# Density, volume per atom and formation energy in crystals of space group Immm, computed values

The table lists 8 crystals of space group Immm. For each one it gives the density, volume per atom and formation energy. All values were calculated with PBEsol in the unnamed code.

```
crystal   density (g/cm³)  volume per atom (Å³)  formation energy (eV/atom)
TaPd2                14.3                 15.27                      −0.490
Pd2Mo                11.8                 14.52                      −0.142
NbPd2                11.1                 15.25                      −0.461
TiPd2                 9.7                 14.84                      −0.649
TiV3S8                3.7                 17.25                      −0.939
Ti3VS8                3.4                 18.35                      −1.141
Li9Sb2As              3.3                 16.10                      −0.667
Li9SbAs2              3.1                 15.07                      −0.679
```

The volume per atom is largest for Ti3VS8 (18.35 Å³) and smallest for Pd2Mo (14.52 Å³). Compare the formation energy and volume per atom columns. Mostly, where the formation energy is higher, the volume per atom is smaller.

The trend is not strict. For TaPd2 the formation energy is −0.490 eV/atom, for Li9SbAs2 it is −0.679 eV/atom. So TaPd2 has the higher formation energy. But the volume per atom of TaPd2 (15.27 Å³) is larger than that of Li9SbAs2 (15.07 Å³). Group the crystals by whether they contain palladium. The 4 that do have a mean volume per atom of 14.97 Å³. Those that do not have a mean of 16.69 Å³.